# Surface energy and density of states near the Fermi level of films that contain titanium

For 16 films that contain titanium, we worked out the surface energy and density of states near the Fermi level. The method was PBE, and the program was SIESTA 5.4.2. The table shows the values.

```
crystal,crystal structure,film,surface energy (J/m²),DOS within 0.2 eV of the Fermi level (states/eV per atom)
TiCrS2(10-10),P-3m1,5.9 Å,0.6,0.3
TiVO4(100),Pmn2_1,5.8 Å,1.0,0.2
TiNbSi2Ge2(100),C2,4.3 Å,1.4,0.5
ZrTiN2(100),C2/m,6.7 Å,1.4,0.4
Hf2TiN3(010),Immm,4.5 Å,1.5,0.5
Ti2Ni(111),antifluorite,6.8 Å,1.6,2.0
HfTi5N6(100),C2/m,19.4 Å,1.7,0.4
HfTiSi2(010),P2_1/m,5.6 Å,1.9,0.5
TiNiCu(110),I4mm,8.9 Å,2.0,0.6
TiSi(010),Pnma,9.1 Å,2.0,0.6
TiNbSi4(010),Amm2,5.3 Å,2.0,0.7
Ti2GaSi(010),Pmc2_1,5.1 Å,2.1,1.1
TiCu(101),P4/nmm,13.8 Å,2.4,0.8
TiMo(100),Cmmm,11.1 Å,2.6,1.4
TiNiSi(100),Pnma,9.2 Å,2.8,0.7
TiW4(100),C2/m,19.4 Å,3.6,0.8
```

The surface energy is highest for TiW4(100), at 3.6 J/m². It is lowest for TiCrS2(10-10), at 0.6 J/m². The density of states near the Fermi level and the surface energy tend to rise together. A crystal with a higher density of states near the Fermi level usually has a higher surface energy too. An exception is Ti2Ni(111). Its density of states near the Fermi level is higher than that of TiNiSi(100), at 2.0 states/eV per atom against 0.7 states/eV per atom. Its surface energy is lower, though, at 1.6 J/m² against 2.8 J/m².